### Table of band gap and effective hole mass for crystals of four elements

10 crystals of four elements. Columns: band gap and effective hole mass. Values calculated with r2SCAN, run in Quantum ESPRESSO. Geometry from a prior relaxation with PBEsol. Note on mean atomic mass: derived from the formula only.

| crystal | band gap (eV) | mean atomic mass (u) | hole mass (mₑ) |
|---|---|---|---|
| Na4IBr3O12 (R3) | 4.587 | 33 | 4.0 |
| KScTi2O6 (Pmm2) | 3.550 | 28 | 2.2 |
| CsKHCl (P4mm) | 3.363 | 52 | 1.1 |
| Cs2LiAgCl4 (P4mm) | 3.217 | 65 | 1.7 |
| Li2La2Ti3O10 (I4/mmm) | 2.631 | 35 | 1.4 |
| Na6BrClO2 (Fm-3m) | 2.591 | 29 | 1.8 |
| YSc3Al2N6 (Cm) | 2.502 | 30 | 0.7 |
| ScAlB2N4 (P3m1) | 2.321 | 19 | 0.8 |
| CsRbPt3S4 (Fmm2) | 1.751 | 104 | 1.1 |
| Rb2SI3Br3 (R3m) | 0.924 | 91 | 0.9 |

Of all entries, Na4IBr3O12 has the largest effective hole mass and YSc3Al2N6 the smallest (4.0 mₑ and 0.7 mₑ). In most rows a larger effective hole mass goes with a larger band gap. Na6BrClO2 and CsKHCl go against the trend. Effective hole mass: 1.8 mₑ and 1.1 mₑ. Band gap: 2.591 eV and 3.363 eV, so the band gap of Na6BrClO2 is smaller. Averaged over the 4 crystals that contain oxygen, the effective hole mass is 2.4 mₑ. Over the rest it is 1.1 mₑ.